The following values are calculated, not measured: formation energy and density of states near the Fermi level for 10 crystals of space group Pmm2, obtained with vdW-DF-C09 in SIESTA.

| crystal | formation energy (eV/atom) | DOS within 0.2 eV of the Fermi level (states/eV per atom) |
|---|---|---|
| Nb3AlNiMo3 | -0.0713 | 1.236 |
| Nb3AlPtMo3 | -0.2289 | 1.155 |
| TiAlAg6 | -0.0016 | 0.497 |
| In2NiCuAg4 | 0.0422 | 0.392 |
| In2CuAg4Pd | -0.0880 | 0.316 |
| InBSbN | 0.1713 | 0.291 |
| Cu3Ag3Sn2 | 0.0579 | 0.272 |
| GaBSbN | 0.0917 | 0.265 |
| AlBSbN | -0.0490 | 0.238 |
| GaB3SbN3 | -0.2589 | 0.146 |

- The highest density of states near the Fermi level in the table belongs to Nb3AlNiMo3 (1.236 states/eV per atom), and the lowest to GaB3SbN3 (0.146 states/eV per atom).
- In this set of crystals, the density of states near the Fermi level and the formation energy do not appear to be related in any clear way.
- Along AlBSbN 0.238 states/eV per atom, GaBSbN 0.265 states/eV per atom, InBSbN 0.291 states/eV per atom, where a single element moves down its group, each step gives a larger density of states near the Fermi level.